**Calculated density of states near the Fermi level, substitution energy and change in volume per atom of point defects in crystals that contain hydrogen**

The following table brings together 7 point defects in crystals that contain hydrogen, with density of states near the Fermi level, substitution energy and change in volume per atom for each, as calculated with PBEsol in the unnamed program.

```
crystal	crystal structure	defect	DOS within 0.4 eV of the Fermi level (states/eV per atom)	substitution energy (eV)	change in volume (%)
Ca2NiH4	Cmmm	Cd-doped, cell of 28 atoms	0.3	1.41	-1.067
LuH2	fluorite	Ta-doped, cell of 24 atoms	0.2	1.83	-4.568
AcH2	fluorite	F-doped, cell of 48 atoms	0.3	-4.52	0.238
ZrH2	I4/mmm	O-doped, cell of 48 atoms	0.3	-3.58	1.421
FeHO2	Pmn2_1	Zn-doped, cell of 32 atoms	0.5	-0.17	2.563
ZrHfH4	Imma	Ti-doped, cell of 24 atoms	0.3	0.38	-2.616
ZrTiH2	Pmmm	W-doped, cell of 32 atoms	0.6	1.35	-0.852
```

The change in volume per atom and the substitution energy tend to pull in opposite directions: where the change in volume per atom is larger, the substitution energy is usually lower. Not every crystal follows suit. Although Zn-doped FeHO2 exceeds F-doped AcH2 in change in volume per atom, with 2.563 % against 0.238 %, its substitution energy of -0.17 eV is higher than that of F-doped AcH2, which is -4.52 eV. The substitution energy spans a range from -4.52 eV for F-doped AcH2 up to 1.83 eV for Ta-doped LuH2. Each defect is neutral, and its energy is given for atoms traded with the pure elements.